**Reading a table of change in volume per atom and gap between filled and empty levels for phosphorus-doped crystals that contain antimony**

Here we look at 12 phosphorus-doped crystals that contain antimony. For each one, the change in volume per atom and gap between filled and empty levels were computed with r2SCAN, using VASP, and the results are collected in the table.

| crystal | crystal structure | defect | change in volume (%) | gap between filled and empty levels (eV) |
|---|---|---|---|---|
| Na3SbO4 | P-43n | P-doped, cell of 32 atoms | −3.4 | 2.87 |
| AlSb | zinc blende | P-doped, cell of 32 atoms | −2.3 | 1.43 |
| Al4SbAs3 | P-43m | P-doped, cell of 32 atoms | −2.4 | 1.31 |
| Al3SbAs2 | P3m1 | P-doped, cell of 24 atoms | −3.2 | 1.19 |
| AlGa4Sb5 | Cm | P-doped, cell of 30 atoms | −2.4 | 0.69 |
| AgSbO3 | Fd-3m | P-doped, cell of 40 atoms | −4.2 | 0.59 |
| Al2GaSb3 | P3m1 | P-doped, cell of 24 atoms | −2.7 | 0.52 |
| In2SbAs | I-42d | P-doped, cell of 32 atoms | −0.8 | 0.03 |
| AgSbS | Pnma | P-doped, cell of 24 atoms | −0.5 | 0.00 |
| PbSbS2Br | C2/m | P-doped, cell of 30 atoms | −0.5 | 0.00 |
| CoSbS | P2_13 | P-doped, cell of 24 atoms | −0.2 | 0.00 |
| Li3SbTe4 | P-43m | P-doped, cell of 32 atoms | −2.2 | 0.00 |

A crystal with a larger change in volume per atom will, more often than not, have a smaller gap between filled and empty levels. The trend breaks for P-doped AlSb and P-doped AgSbO3: P-doped AlSb has a larger change in volume per atom (−2.3 %, against −4.2 % for P-doped AgSbO3), but the gap between filled and empty levels of P-doped AlSb is larger, at 1.43 eV against 0.59 eV. If we take only the crystals that contain sulfur, there are 3 of them, and their mean gap between filled and empty levels is 0.00 eV. The remaining ones come to 0.96 eV.